Lattice parameter a and formation energy of crystals of space group R-3m that contain antimony

For 6 crystals of space group R-3m that contain antimony, the lattice parameter a and formation energy were calculated with LDA, using GPAW. The results are gathered in the table below. The mean atomic mass in the table is not a result of the calculations. It follows directly from the formula.

| crystal | mean atomic mass (u) | a (Å) | formation energy (eV/atom) |
|---|---|---|---|
| Al2SbP | 51.7 | 3.652 | -0.190 |
| Mn2Co4SiSb | 61.9 | 4.005 | -0.182 |
| Mn2Co4GeSb | 67.5 | 4.052 | -0.092 |
| Mn2Co4SnSb | 73.3 | 4.137 | -0.039 |
| Sb2Te2Se | 115.5 | 4.150 | -0.179 |
| GaSb | 95.7 | 4.281 | -0.061 |

If we compare the formation energy with the lattice parameter a, we see a general tendency for a higher formation energy to come with a larger lattice parameter a. An exception is Mn2Co4GeSb. Its formation energy (-0.092 eV/atom) is higher than that of Sb2Te2Se (-0.179 eV/atom), while its lattice parameter a (4.052 Å) is smaller than that of Sb2Te2Se (4.150 Å). Of all the crystals listed, Mn2Co4SnSb has the highest formation energy, at -0.039 eV/atom. The lowest formation energy belongs to Al2SbP, at -0.190 eV/atom.